Calculated distance to the site's neighbours and change in volume per atom of point defects in crystals that contain phosphorus

For 18 point defects in crystals that contain phosphorus we ran MACE-MPA-0 calculations in MACE. The table shows the resulting distance to the site's neighbours and change in volume per atom.

```
crystal    crystal structure                                         defect  mean distance to neighbours (Å)  change in volume (%)
B2PN                      Cm                                       5.56% Zn                           2.0259                 10.30
AlGa3P2N2               P3m1                                        12.5% S                           2.3997                  3.98
Nb4AsP3                 Pmm2  25% Zr, −2% biaxial strain in the (001) plane                           2.6138                  2.73
Cu3PSe4               Pmn2_1                                       8.33% Hg                           2.7206                  2.64
Nb2PN               P6_3/mmc                                         25% Se                           2.6862                  1.71
Al6SbAs4P               C222                                       12.5% Te                           2.6933                  1.47
MnP4                     P-1                     Ge-doped, cell of 30 atoms                           2.3139                  1.34
In3AsP2                 P3m1                                       12.5% Ge                           2.6266                  0.87
AlP                 wurtzite                     As-doped, cell of 36 atoms                           2.4460                  0.64
Y3BePS4                P-43m                     Se-doped, cell of 36 atoms                           3.0668                  0.58
Hf2PN                   R-3m                                        14.3% C                           2.2800                  0.25
AlGaInP3                  C2                     Ge-doped, cell of 36 atoms                           2.4167                  0.23
TaNbAsP                 Pmm2                                       12.5% Ti                           2.5409                  0.07
Al3GaPN3                P3m1                     Si-doped, cell of 32 atoms                           1.8424                  0.06
ScRuP                  P-62m                                       16.7% Hf                           2.8157                 -0.16
AlInAsP               Pmn2_1                                         25% Sn                           2.6072                 -0.43
Cu4SnP10                 R3m                      O-doped, cell of 30 atoms                           2.3424                 -1.25
NbP                NiAs type                                          25% O                           2.3326                 -7.47
```

We do not see any clear link between change in volume per atom and distance to the site's neighbours for these crystals. The largest distance to the site's neighbours in the table belongs to Se-doped Y3BePS4 (3.0668 Å). The smallest distance to the site's neighbours belongs to Si-doped Al3GaPN3 (1.8424 Å).